## Poisson's ratio, shear modulus and lattice parameter a calculated for crystals of space group Pmn2_1 that contain selenium

We calculated the Poisson's ratio, shear modulus and lattice parameter a of 7 crystals of space group Pmn2_1 that contain selenium with PET-MAD-S 1.6+D3(BJ), using UPET 0.3.1, and collect the results in the table below.

```
crystal    Poisson's ratio  shear modulus (GPa)   a (Å)
Cd2TeSe              0.360                 13.5  4.4536
Sb2SeSI2             0.271                 11.1  4.1168
In2SeS               0.242                 20.7  4.0434
In4Se3S              0.278                 15.3  3.9753
WMoTe2Se2            0.243                 24.8  3.3706
MoTeSe               0.287                 16.8  3.3520
WMoSe3S              0.192                 33.1  3.2722
```

For the majority of entries, a crystal whose lattice parameter a is larger than that of another has a lower shear modulus. This trend is not without exceptions. Cd2TeSe has a larger lattice parameter a than Sb2SeSI2 (4.4536 Å against 4.1168 Å), yet its shear modulus is higher (13.5 GPa against 11.1 GPa). Of all entries, the lattice parameter a is largest for Cd2TeSe, at 4.4536 Å, and smallest for WMoSe3S, at 3.2722 Å.